### Distance to the site's neighbours and density of states near the Fermi level for a set of point defects in crystals that contain rhenium

This table gives the distance to the site's neighbours and density of states near the Fermi level for 6 point defects in crystals that contain rhenium. The values come from calculations with PBEsol, done in VASP.

```
crystal   crystal structure                      defect  mean distance to neighbours (Å)  DOS within 0.4 eV of the Fermi level (states/eV per atom)
Fe3Re              P6_3/mmc                    16.7% Cd                            2.578                                                        1.2
ReW                    Cmmm                      25% Mn                            2.675                                                        0.8
Be4GaRe               F-43m  Cd-doped, cell of 24 atoms                            2.650                                                        0.5
Re2MoO9                Cmmm   P-doped, cell of 24 atoms                            2.141                                                        0.4
Re3MoO12               Pmmm  Ta-doped, cell of 32 atoms                            1.952                                                        0.2
ReMoO6                 P4mm  Ta-doped, cell of 32 atoms                            1.963                                                        0.2
```

At the top of the range in distance to the site's neighbours stands ReW with 25% Mn, with 2.675 Å. At the bottom stands Ta-doped Re3MoO12, with 1.952 Å. The distance to the site's neighbours and the density of states near the Fermi level tend to rise together. Where the distance to the site's neighbours is larger, the density of states near the Fermi level is mostly higher too. ReW with 25% Mn and Fe3Re with 16.7% Cd go against this tendency. The distance to the site's neighbours of ReW with 25% Mn is larger, 2.675 Å against 2.578 Å. Yet its density of states near the Fermi level is lower, 0.8 states/eV per atom against 1.2 states/eV per atom. The mean distance to the site's neighbours is 2.019 Å for the 3 crystals that contain molybdenum. It is 2.634 Å for the remaining crystals.